The table below lists 9 crystals that contain bismuth with their transverse speed of sound and volume per atom, all calculated with SevenNet-0+D3(BJ) in SevenNet.

```
crystal	structure	transverse speed of sound (km/s)	volume per atom (Å³)
LiSn2BiO6	P4/mmm	3.3	13.243
LaGa2BiO6	R3	2.8	12.034
NbBiO4	P2/c	2.4	13.441
TaBi3O7	P-1	2.1	14.790
Bi4BrCl3O4	Amm2	1.8	19.123
Ga4BiSb3	P-4m2	1.6	29.539
La3GdPt4Bi4	P-43m	1.5	26.618
In2BiSb	P-4m2	1.3	36.723
Bi4S4I3Cl	Pm	1.2	28.770
```

Among these crystals, LiSn2BiO6 has the highest transverse speed of sound, at 3.3 km/s, and Bi4S4I3Cl the lowest transverse speed of sound, at 1.2 km/s. There is a general tendency for the volume per atom to be smaller in crystals whose transverse speed of sound is higher. Compare LiSn2BiO6 with LaGa2BiO6. Although the transverse speed of sound of LiSn2BiO6 (3.3 km/s) is higher than that of LaGa2BiO6 (2.8 km/s), the volume per atom of LiSn2BiO6 (13.243 Å³) is larger than that of LaGa2BiO6 (12.034 Å³). Averaged over the 5 crystals that contain oxygen, the transverse speed of sound is 2.5 km/s, compared with 1.4 km/s for the remaining crystals.